Calculated work function and net spin moment per atom are given here for 8 films with (100) faces. The method is PBE, and the program is SIESTA 5.4.2. The crystal structures had been relaxed beforehand with PBEsol.

```
crystal,crystal structure,film,work function (eV),net moment per atom (μB)
Mn2Cu3(100),C2/m,3.7 Å,3.83,1.70
Co6Ir(100),C2/m,12.4 Å,4.32,1.49
MnAs(100),Pnma,8.1 Å,4.76,1.37
CoAgIr(100),Imm2,6.7 Å,3.96,0.90
Mn2SiGe(100),P2_1,13.7 Å,4.10,0.73
YMnSi(100),P4/nmm,9.7 Å,3.11,0.67
Ni2Cu(100),I4/mmm,4.9 Å,4.02,0.39
Ni2Ag2Au(100),–,"8 Å, Au at the surface",4.70,0.15
```

The work function does not follow the net spin moment per atom in any clear way here. The work function ranges from 3.11 eV for YMnSi(100) to 4.76 eV for MnAs(100).